# Calculated band gap, electron affinity and ionisation energy of films that contain bismuth

We calculated the band gap, electron affinity and ionisation energy of 10 films that contain bismuth with HSE06 in VASP. The results are collected in the table below. The crystal structures were relaxed beforehand with a different method, PBEsol.

| crystal | crystal structure | film | band gap (eV) | electron affinity (eV) | ionisation energy (eV) |
|---|---|---|---|---|---|
| B3BiSbAs(11-20) | P3m1 | 7.3 Å | 0.88 | 4.1 | 5.01 |
| Ge2BiSbTe5(010) | Cm | 6.1 Å | 0.89 | 3.7 | 4.63 |
| Mg5Si5Bi2As8(11-20) | – | 10 Å, Bi at the surface | 0.73 | 4.0 | 4.77 |
| NaBiS2(11-20) | R-3m | 8.0 Å | 2.55 | 2.7 | 5.22 |
| Al2BiAs(11-20) | P3m1 | 4.2 Å | 2.17 | 3.4 | 5.55 |
| AgBiO2(010) | C2/m | 5.3 Å | 2.18 | 3.1 | 5.33 |
| KMg3Tl2Bi3(100) | – | 7 Å, Tl at the surface | 0.61 | 4.0 | 4.65 |
| Tl2BiSbSe4(010) | C2/m | 10.5 Å | 0.20 | 4.3 | 4.52 |
| Al3InBi3As(010) | Cm | 8.9 Å | 1.09 | 3.7 | 4.81 |
| KMgBi(100) | – | 7 Å, K at the surface | 0.83 | 3.1 | 3.90 |

Among these crystals, the band gap ranges from 0.20 eV for Tl2BiSbSe4(010) to 2.55 eV for NaBiS2(11-20). As a rule of thumb for this table, the larger the band gap, the smaller the electron affinity. Not every pair of crystals follows it. Al3InBi3As(010) and KMgBi(100) do not follow this tendency. Al3InBi3As(010) has the larger band gap (1.09 eV against 0.83 eV), but its electron affinity is larger (3.7 eV against 3.1 eV). Split the table in two groups. The 3 crystals that contain antimony have a mean band gap of 0.66 eV, and all others have a mean of 1.45 eV.